## Films with (010) faces that contain oxygen and their ionisation energy and electron affinity

For 7 films with (010) faces that contain oxygen, the ionisation energy and electron affinity were calculated with r2SCAN. The calculations were run in VASP, and the results are collected in the table below.

```
crystal         crystal structure    film  ionisation energy (eV)  electron affinity (eV)
ZrHfO4(010)                  Pmmn   5.4 Å                    4.94                    1.94
HfVO4(010)                   Cmmm   6.6 Å                    5.37                    5.24
Mg2ZnHgO4(010)               Amm2  15.9 Å                    5.81                    5.05
Ta2O5(010)                   Cmmm   6.6 Å                    5.88                    3.50
TaVO5(010)                 P2_1/m   3.7 Å                    7.20                    4.96
PbO2(010)                    Pbcn  14.8 Å                    7.59                    7.21
NbNiO4(010)                  P2/c  10.9 Å                    8.01                    7.97
```

- The ionisation energy ranges from 4.94 eV for ZrHfO4(010) to 8.01 eV for NbNiO4(010).
- The ionisation energy and the electron affinity tend to increase together.
- The tendency does not hold for Ta2O5(010) and HfVO4(010): Ta2O5(010) has the higher ionisation energy, 5.88 eV against 5.37 eV, but a smaller electron affinity, 3.50 eV against 5.24 eV.